### Crystals of three elements compared by band gap, density and volume per atom

For 10 crystals of three elements, band gap, density and volume per atom were calculated with PBEsol in VASP and are tabulated below.

```
crystal           structure  band gap (eV)  density (g/cm³)  volume per atom (Å³)
SrTlF3     cubic perovskite           4.31              5.6                  20.7
ScAl15N16              P3m1           4.03              3.3                  10.7
CaSiH6                   P1           2.00              1.7                   9.2
ScGaI6                  P-1           1.24              4.5                  40.2
ZrPbI6                   C2           1.18              5.1                  42.8
ZnGeP2                I-42d           1.13              4.2                  19.7
Al3In5N8                 Cm           0.77              6.0                  13.4
Ga2AsN                 P3m1           0.00              5.7                  16.7
Ga2AsN                  R3m           0.00              5.6                  16.9
GaIn3N4                P3m1           0.00              6.8                  14.4
```

GaIn3N4 has the highest density (6.8 g/cm³), CaSiH6 the lowest (1.7 g/cm³). Crystals with a higher density mostly have a smaller band gap. The trend does not hold for SrTlF3 and ZnGeP2: with a higher density (5.6 g/cm³ against 4.2 g/cm³), SrTlF3 has a larger band gap (4.31 eV against 1.13 eV).

With PBEsol, calculated band gaps usually come out smaller than measured.